## Table of surface energy, mean nearest-neighbour distance and work function for films with (100) faces

Calculated surface energy, mean nearest-neighbour distance and work function of 10 films with (100) faces. Method PBEsol, program CP2K 2026.2.

| crystal | crystal structure | film | surface energy (J/m²) | mean nearest-neighbour distance (Å) | work function (eV) |
|---|---|---|---|---|---|
| RuB2(100) | Pmmn | 4.3 Å | 3.1 | 1.86 | 5.2 |
| Co2NiSi6(100) | Immm | 5.6 Å | 1.9 | 2.30 | 5.0 |
| Y2Pd2Pb(100) | P4/mbm | 7.7 Å | 1.3 | 2.84 | 3.3 |
| La2InNi2(100) | P4/mbm | 7.5 Å | 1.2 | 2.61 | 2.6 |
| Cu3Ge(100) | Pmmn | 4.2 Å | 1.2 | 2.57 | 4.9 |
| NiCuAgSn(100) | Pmn2_1 | 8.7 Å | 1.2 | 2.59 | 4.6 |
| Al5Ag(100) | C2/m | 7.1 Å | 0.9 | 2.83 | 4.1 |
| LiAlBr4(100) | Cmmm | 4.2 Å | 0.8 | 2.56 | 6.1 |
| Al3In(100) | I4/mmm | 6.3 Å | 0.8 | 2.95 | 4.4 |
| SnPbTeS(100) | Pmmn | 6.5 Å | 0.5 | 2.87 | 4.1 |

Crystals with a larger work function mostly have a smaller mean nearest-neighbour distance. Al3In(100) and La2InNi2(100) go against this. Al3In(100) has the larger work function (4.4 eV against 2.6 eV) but a larger mean nearest-neighbour distance (2.95 Å against 2.61 Å). Al3In(100) tops the table in mean nearest-neighbour distance with 2.95 Å, and RuB2(100) comes last with 1.86 Å.